# Minimum direct gap and ionisation energy of films that contain silicon

Each row gives minimum direct gap and ionisation energy for one of 6 films that contain silicon. The numbers were calculated with r2SCAN, using VASP.

| crystal | crystal structure | film | minimum direct gap (eV) | ionisation energy (eV) |
|---|---|---|---|---|
| Si2Ge(11-20) | P3m1 | 3.9 Å, H-capped | 2.403 | 5.178 |
| Si2Ge2H(0001) | – | 13 Å, H-capped, H at the surface | 1.096 | 4.492 |
| ZnSiO3(11-20) | R3m | 9.4 Å | 3.559 | 7.106 |
| Si3Ge(110) | Pmma | 4.1 Å, H-capped | 3.205 | 5.912 |
| SiGe(10-10) | wurtzite | 10.1 Å, H-capped | 1.052 | 4.522 |
| Si2N2O(110) | Cmc2_1 | 18.9 Å | 4.511 | 6.935 |

The ionisation energy ranges from 4.492 eV for Si2Ge2H(0001) to 7.106 eV for ZnSiO3(11-20). A larger minimum direct gap mostly goes with a higher ionisation energy here. An example against the trend: Si2Ge2H(0001) has a minimum direct gap of 1.096 eV, SiGe(10-10) one of 1.052 eV. The ionisation energy of Si2Ge2H(0001) is 4.492 eV, which is lower than 4.522 eV for SiGe(10-10).